The table lists the volume per atom, formation energy and band gap of 15 crystals that contain strontium. All values were calculated with PBEsol in CP2K.

| crystal | structure | volume per atom (Å³) | formation energy (eV/atom) | band gap (eV) |
|---|---|---|---|---|
| SrTl2PbI6 | C2/m | 41.1 | -1.116 | 2.2 |
| Sr2VO4 | I4/mmm | 13.1 | -2.863 | 0.0 |
| SrGaSi | Pmma | 23.3 | -0.452 | 0.0 |
| SrSiO3 | cubic perovskite | 10.0 | -2.858 | 2.5 |
| Ba2SrCdSiGe4 | Cm | 26.9 | -0.447 | 0.0 |
| Sr2LiPt | R3m | 32.0 | -0.426 | 0.0 |
| Sr2TiTaNi2As4 | C222 | 20.2 | -0.717 | 0.0 |
| Rb5Sr2Bi3 | I4/mmm | 47.7 | -0.498 | 0.0 |
| SrNbO3 | Pnma | 13.1 | -2.934 | 0.0 |
| Ba2Sr2CaO5 | Cm | 18.4 | -2.692 | 2.4 |
| SrCaTi2O6 | Fm-3m | 11.7 | -3.244 | 1.8 |
| SrMgO2 | P4/mmm | 14.0 | -2.439 | 1.8 |
| Sr3CdSiGe4 | Cm | 25.3 | -0.424 | 0.0 |
| Sr3Al6InCd2Sb3 | P31m | 28.0 | -0.155 | 0.0 |
| Sr2PdS3 | Immm | 23.4 | -1.488 | 0.0 |

Rb5Sr2Bi3 has the largest volume per atom in the table, 47.7 Å³. The smallest volume per atom belongs to SrSiO3, with 10.0 Å³. There is a trend. A higher formation energy tends to go with a larger volume per atom. Compare Sr3CdSiGe4 and SrTl2PbI6. The formation energy is higher for Sr3CdSiGe4, -0.424 eV/atom against -1.116 eV/atom. Still, the volume per atom of Sr3CdSiGe4 is smaller, 25.3 Å³ against 41.1 Å³. Now group the crystals. Those that contain oxygen number 6. Their volume per atom averages 13.4 Å³, against 29.8 Å³ for the others.

These calculations do not show whether all of these crystals can be made. Some exist only on paper.